### Films that contain cobalt and their work function, mean nearest-neighbour distance and surface energy

We used VASP with PBEsol to calculate the work function, mean nearest-neighbour distance and surface energy of 9 films that contain cobalt. The table shows the values.

<table>
<tr><th>crystal</th><th>crystal structure</th><th>film</th><th>work function (eV)</th><th>mean nearest-neighbour distance (Å)</th><th>surface energy (J/m²)</th></tr>
<tr><td>NaCoO2(010)</td><td>Pmmn</td><td>4.3 Å</td><td>3.7</td><td>2.002</td><td>0.32</td></tr>
<tr><td>CoNiSi4(11-20)</td><td>R-3m</td><td>3.8 Å</td><td>4.7</td><td>2.280</td><td>1.74</td></tr>
<tr><td>CoCuSi4(11-20)</td><td>R-3m</td><td>3.8 Å</td><td>4.6</td><td>2.307</td><td>1.42</td></tr>
<tr><td>CoNiPdSi6(100)</td><td>Imm2</td><td>3.8 Å</td><td>4.6</td><td>2.310</td><td>1.47</td></tr>
<tr><td>MnCoAs(100)</td><td>Pmm2</td><td>8.8 Å</td><td>4.3</td><td>2.341</td><td>1.60</td></tr>
<tr><td>CoNiCu2(100)</td><td>I-4m2</td><td>5.3 Å</td><td>4.8</td><td>2.435</td><td>2.25</td></tr>
<tr><td>CoNiSbI(11-20)</td><td>P3m1</td><td>7.8 Å</td><td>4.4</td><td>2.477</td><td>0.65</td></tr>
<tr><td>CoRu3(001)</td><td>C2/m</td><td>4.6 Å</td><td>5.0</td><td>2.495</td><td>3.15</td></tr>
<tr><td>Al4CoPtRu2(110)</td><td>P4/mmm</td><td>6.3 Å</td><td>4.9</td><td>2.509</td><td>2.21</td></tr>
</table>

In general, a larger work function goes with a higher surface energy, with some exceptions. The tendency does not hold for CoCuSi4(11-20) and MnCoAs(100). Although the work function of CoCuSi4(11-20) is larger (4.6 eV against 4.3 eV), its surface energy is lower (1.42 J/m² against 1.60 J/m²). Of all entries, CoRu3(001) has the largest work function (5.0 eV). NaCoO2(010) has the smallest (3.7 eV).